# Crystals of space group Pmc2_1 that contain silicon compared by mean nearest-neighbour distance, density of states near the Fermi level and lattice parameter c

Below are 10 crystals of space group Pmc2_1 that contain silicon. For each, the table gives mean nearest-neighbour distance, density of states near the Fermi level and lattice parameter c, calculated with LDA in VASP 6.6.1.

| crystal | mean nearest-neighbour distance (Å) | DOS within 0.2 eV of the Fermi level (states/eV per atom) | c (Å) |
|---|---|---|---|
| Ni2SiGe | 2.27 | 0.27 | 5.1384 |
| CoNiSiGe | 2.26 | 0.35 | 5.1922 |
| CoPdSi2 | 2.29 | 0.29 | 5.3029 |
| NiPdSi2 | 2.31 | 0.26 | 5.3136 |
| NiPtSi2 | 2.30 | 0.24 | 5.3392 |
| NiIrSiGe | 2.35 | 0.32 | 5.3708 |
| NiPdSiGe | 2.33 | 0.25 | 5.3789 |
| PdIrSi2 | 2.40 | 0.20 | 5.4230 |
| PdPtSi2 | 2.41 | 0.25 | 5.5210 |
| ZrTiSi2 | 2.51 | 0.30 | 6.6985 |

At the top of the range is ZrTiSi2, with the largest mean nearest-neighbour distance: 2.51 Å. At the bottom is CoNiSiGe, with 2.26 Å. Lattice parameter c and mean nearest-neighbour distance tend to move together. Where the lattice parameter c is larger, the mean nearest-neighbour distance is mostly larger. Take CoNiSiGe and Ni2SiGe. CoNiSiGe has the larger lattice parameter c, 5.1922 Å against 5.1384 Å. But its mean nearest-neighbour distance is smaller, 2.26 Å against 2.27 Å.